## Band gap and electron affinity of films with (11-20) faces

For 8 films with (11-20) faces, the band gap and electron affinity were calculated with r2SCAN+D3(BJ) in the unnamed plane-wave code, and the table gathers the results. The structures themselves come from an earlier relaxation with PBE.

```
crystal             crystal structure    film  band gap (eV)  electron affinity (eV)
In4CdAs4S(11-20)                  R3m   4.3 Å            1.8                   3.583
GdYSb2(11-20)                    R-3m   4.4 Å            0.7                   3.774
Zn2Cd2Te3Se(11-20)                R3m  11.1 Å            1.7                   3.908
Ga4SbAsP2(11-20)                  R3m  10.2 Å            0.9                   4.145
AlGaIn2N4(11-20)                 P3m1   5.1 Å            0.9                   4.484
GaInAsN(11-20)                    R3m   7.4 Å            0.3                   4.511
ZnHg4S5(11-20)                    R3m   6.2 Å            1.3                   4.607
Zn3CdO4(11-20)                   P3m1   8.4 Å            1.3                   4.747
```

In4CdAs4S(11-20) has the smallest electron affinity in the set, 3.583 eV, while that of Zn3CdO4(11-20) is the largest, at 4.747 eV. As far as this table goes, band gap and electron affinity appear unrelated.